Crystals of space group R3m: Poisson's ratio, formation energy and transverse speed of sound

Calculations with LDA in the unnamed code gave the Poisson's ratio, formation energy and transverse speed of sound of 9 crystals of space group R3m. The table shows the results.

```json
[
  {"crystal": "ScInCdO4", "Poisson's ratio": 0.39, "formation energy (eV/atom)": -2.340, "transverse speed of sound (km/s)": 2.51},
  {"crystal": "Sc3GaInN5", "Poisson's ratio": 0.27, "formation energy (eV/atom)": -1.396, "transverse speed of sound (km/s)": 4.44},
  {"crystal": "Zn2Cd2Te3Se", "Poisson's ratio": 0.33, "formation energy (eV/atom)": -0.361, "transverse speed of sound (km/s)": 1.79},
  {"crystal": "Ga2AsP", "Poisson's ratio": 0.24, "formation energy (eV/atom)": -0.359, "transverse speed of sound (km/s)": 3.21},
  {"crystal": "AlGa4In3P8", "Poisson's ratio": 0.27, "formation energy (eV/atom)": -0.326, "transverse speed of sound (km/s)": 3.18},
  {"crystal": "Ga3InSbP3", "Poisson's ratio": 0.27, "formation energy (eV/atom)": -0.229, "transverse speed of sound (km/s)": 2.88},
  {"crystal": "GaIn3SbP3", "Poisson's ratio": 0.29, "formation energy (eV/atom)": -0.162, "transverse speed of sound (km/s)": 2.48},
  {"crystal": "Si7Ge7SnC", "Poisson's ratio": 0.24, "formation energy (eV/atom)": 0.148, "transverse speed of sound (km/s)": 3.54},
  {"crystal": "Si7GeSnC7", "Poisson's ratio": 0.22, "formation energy (eV/atom)": 0.209, "transverse speed of sound (km/s)": 5.47}
]
```

The Poisson's ratio and the formation energy tend to move in opposite directions. A higher Poisson's ratio usually goes with a lower formation energy. GaIn3SbP3 and Ga2AsP break the pattern. The Poisson's ratio is 0.29 for GaIn3SbP3 and 0.24 for Ga2AsP. The formation energy is -0.162 eV/atom for GaIn3SbP3 and -0.359 eV/atom for Ga2AsP, so that of GaIn3SbP3 is higher. The formation energy is highest for Si7GeSnC7, at 0.209 eV/atom. It is lowest for ScInCdO4, at -2.340 eV/atom.

The calculations say nothing about whether these crystals can be made. Some of them exist only on paper.